Calculated values of minimum optical phonon frequency, minimum direct gap and mean nearest-neighbour distance are given for 19 crystals of space group Fm-3m that contain fluorine. The calculations used PBE in VASP.

```
crystal    min. optical phonon at Γ (cm⁻¹)  minimum direct gap (eV)  mean nearest-neighbour distance (Å)
RbKZn2F6                             76.44                     3.65                               2.2537
Rb2NiF6                              69.33                     1.74                               2.0923
Cs2NaInF6                            67.94                     5.28                               2.3701
Cs2NaYF6                             62.57                     6.89                               2.4246
Cs2SiF6                              58.97                     6.90                               2.0637
Cs2NiF6                              58.92                     1.78                               2.1330
Cs2GeF6                              55.47                     6.00                               2.1596
LiInTl2F6                            46.02                     4.05                               2.3064
K2NaAlF6                             43.37                     6.85                               2.1018
Cs2NaBiF6                            35.59                     5.16                               2.5017
Tl2SiF6                              34.39                     4.99                               2.0277
Cs2PbF6                             −26.47                     3.74                               2.3872
Cs2RbInF6                           −55.22                     5.41                               2.4342
Cs2RbYF6                            −73.59                     6.23                               2.4944
Cs2RbBiF6                           −75.99                     4.89                               2.5740
Ag2SiF6                             −93.32                     2.68                               1.9582
Na2NiF6                            −100.80                     1.52                               2.0049
SbF3                               −207.44                     3.44                               2.4579
ScF3                               −210.48                     3.73                               2.3168
```

No clear link between the minimum optical phonon frequency and the minimum direct gap appears in these data. Compare Cs2SiF6 and Cs2NiF6: close in minimum optical phonon frequency (58.97 cm⁻¹, 58.92 cm⁻¹), they are well apart in minimum direct gap (6.90 eV, 1.78 eV). RbKZn2F6 has the highest minimum optical phonon frequency (76.44 cm⁻¹), while ScF3 has the lowest minimum optical phonon frequency (−210.48 cm⁻¹).

Phonon frequencies listed as negative are imaginary. Where they occur, the structure is not stable in this form.